Below are calculated values of the maximum atomic spin moment, degree of spin polarisation near the Fermi level and density of states near the Fermi level for 11 crystals of space group R3m. The method is r2SCAN, and the program is VASP. The mean atomic mass is not a result of the calculations. It follows from the formula.

| crystal | mean atomic mass (u) | max. spin moment of an atom (μB) | degree of spin polarisation (%) | DOS within 0.2 eV of the Fermi level (states/eV per atom) |
|---|---|---|---|---|
| Co3Ni3Ru | 64.85 | 2.0 | 55 | 1.1 |
| FeCo3Ni3 | 58.39 | 2.8 | 72 | 0.9 |
| Fe2Co2Pt | 84.93 | 3.0 | 63 | 0.8 |
| CoNi2Cu2 | 60.68 | 1.9 | 60 | 0.8 |
| Ni4PdPt2 | 104.48 | 1.1 | 58 | 0.8 |
| CoNi3Cu4 | 61.15 | 1.9 | 56 | 0.7 |
| MnCo3Ni | 58.09 | 3.5 | 59 | 0.7 |
| CoNi3Ag4 | 83.31 | 2.0 | 56 | 0.7 |
| CoBiO3 | 63.18 | 2.1 | 63 | 0.6 |
| ZrVSiC | 45.57 | 0.8 | 3 | 0.5 |
| MnBiO3 | 62.38 | 3.8 | 100 | 0.1 |

- The maximum atomic spin moment and the degree of spin polarisation near the Fermi level tend to rise together. Where the maximum atomic spin moment is larger, the degree of spin polarisation near the Fermi level is mostly higher too.
- Compare Co3Ni3Ru with Ni4PdPt2. The maximum atomic spin moment is larger for Co3Ni3Ru (2.0 μB) than for Ni4PdPt2 (1.1 μB). Still, the degree of spin polarisation near the Fermi level of Co3Ni3Ru is lower, at 55 % against 58 %.
- The tendency also fails for MnCo3Ni and CoBiO3. Of the two, MnCo3Ni has the larger maximum atomic spin moment, 3.5 μB against 2.1 μB. Even so, its degree of spin polarisation near the Fermi level of 59 % is lower than the value of 63 % for CoBiO3.
- At the top of the range in maximum atomic spin moment stands MnBiO3, with 3.8 μB. At the bottom stands ZrVSiC, with 0.8 μB.